## Electron affinity, ionisation energy and band gap of sheets that contain selenium

For 9 sheets that contain selenium, the electron affinity, ionisation energy and band gap were calculated with optB88-vdW in SIESTA, and the table gathers the results. All geometries had first been relaxed with r2SCAN+D3(BJ), a different method from the one used here.

| crystal | form | electron affinity (eV) | ionisation energy (eV) | band gap (eV) |
|---|---|---|---|---|
| HfSeS | 3 layers | 5.29 | 6.113 | 0.818 |
| ZrHf3Se8 | single layer | 5.23 | 5.920 | 0.689 |
| BiSbTe2Se | single layer | 4.54 | 5.345 | 0.802 |
| Bi2Se3 | 2 layers | 4.43 | 5.456 | 1.028 |
| Nb2SeS3Br4 | 2 layers | 4.37 | 5.677 | 1.311 |
| WMoSe3S | 2 layers | 4.29 | 5.544 | 1.258 |
| Mo2SeS3 | 2 layers | 4.18 | 5.202 | 1.020 |
| MoSe2 | single layer | 4.16 | 5.639 | 1.483 |
| AlSe | 2 layers | 3.48 | 5.117 | 1.635 |

AlSe has the smallest electron affinity in the set, 3.48 eV, while that of HfSeS is the largest, at 5.29 eV. Sorting the table by electron affinity reveals a broad trend: crystals with a larger electron affinity mostly have a smaller band gap. Nb2SeS3Br4 and Mo2SeS3 do not fit the pattern. The electron affinity of Nb2SeS3Br4, 4.37 eV, is larger than that of Mo2SeS3, 4.18 eV, but its band gap is larger: 1.311 eV versus 1.020 eV. Mo2SeS3 and MoSe2 have nearly the same electron affinity, 4.18 eV and 4.16 eV, yet their band gaps differ clearly: 1.020 eV against 1.483 eV.